## Calculated mean nearest-neighbour distance and maximum zone-centre phonon frequency without LO shift for crystals that contain lanthanum

Below are mean nearest-neighbour distance and maximum zone-centre phonon frequency without LO shift of 15 crystals that contain lanthanum. All values were calculated with PBEsol using the unnamed plane-wave code.

```
crystal           structure  mean nearest-neighbour distance (Å)  max. phonon at Γ, no LO shift (cm⁻¹)
LaScAl2O6             P-3m1                               1.9306                                 840.0
La2TiRuO6            P4/mmm                               2.0890                                 780.1
LaScAl2O6             I-42m                               1.9709                                 763.1
LaAlO3     cubic perovskite                               2.0421                                 672.4
La2TaN3O               Immm                               2.1342                                 660.5
LaLuIn2O6               R32                               2.1483                                 631.2
LaLuO3                 Pnma                               2.2264                                 624.1
LaMnPO               P4/nmm                               2.2879                                 468.0
LaNbS4               I4_1/a                               2.3930                                 415.8
LaAlGa                P-6m2                               2.7788                                 328.6
LaSi2Ge2              P-3m1                               2.5736                                 315.6
La3YO                 Pm-3m                               2.7578                                 292.1
LaScSi               I4/mmm                               2.9575                                 264.6
LaZn2                P6/mmm                               2.8342                                 167.7
La2CuAu              P4/mmm                               3.1400                                 108.2
```

The mean nearest-neighbour distance is largest for La2CuAu at 3.1400 Å and smallest for LaScAl2O6 (P-3m1) at 1.9306 Å. Crystals with a higher maximum zone-centre phonon frequency without LO shift mostly have a smaller mean nearest-neighbour distance. Counterexample: La2TiRuO6, maximum zone-centre phonon frequency without LO shift 780.1 cm⁻¹, mean nearest-neighbour distance 2.0890 Å, against LaScAl2O6 (I-42m), maximum zone-centre phonon frequency without LO shift 763.1 cm⁻¹, mean nearest-neighbour distance 1.9709 Å. The maximum zone-centre phonon frequency without LO shift is higher for La2TiRuO6, the mean nearest-neighbour distance larger.